### Table of mean nearest-neighbour distance and minimum direct gap for crystals of space group P4mm

The table lists mean nearest-neighbour distance and minimum direct gap for 11 crystals of space group P4mm, calculated at the TPSS level with VASP 6.6.1.

| crystal | mean nearest-neighbour distance (Å) | minimum direct gap (eV) |
|---|---|---|
| Cs2Mg2SbP | 3.09 | 1.224 |
| Rb2Mg2SbP | 3.05 | 1.266 |
| K2Mg2SbP | 3.01 | 1.310 |
| Na2Mg2SbP | 2.83 | 0.963 |
| Sr2Au2SeSF2 | 2.62 | 0.423 |
| Sr2Li2SeSF2 | 2.49 | 3.424 |
| Sr2Cu2SeSF2 | 2.46 | 1.484 |
| BaTiO3 | 2.13 | 2.066 |
| KNbO3 | 2.13 | 2.288 |
| RbNbO3 | 2.12 | 2.511 |
| TiGeO3 | 1.93 | 2.665 |

In general, the mean nearest-neighbour distance is smaller where the minimum direct gap is larger. Rb2Mg2SbP and Sr2Au2SeSF2 go against this tendency: Rb2Mg2SbP has the larger minimum direct gap (1.266 eV against 0.423 eV), yet its mean nearest-neighbour distance is larger (3.05 Å against 2.62 Å). Another counterexample comes from Sr2Li2SeSF2, whose minimum direct gap (3.424 eV) is larger than that of BaTiO3 (2.066 eV). Its mean nearest-neighbour distance, however, is larger, at 2.49 Å versus 2.13 Å for BaTiO3. The mean nearest-neighbour distance ranges from 1.93 Å for TiGeO3 to 3.09 Å for Cs2Mg2SbP.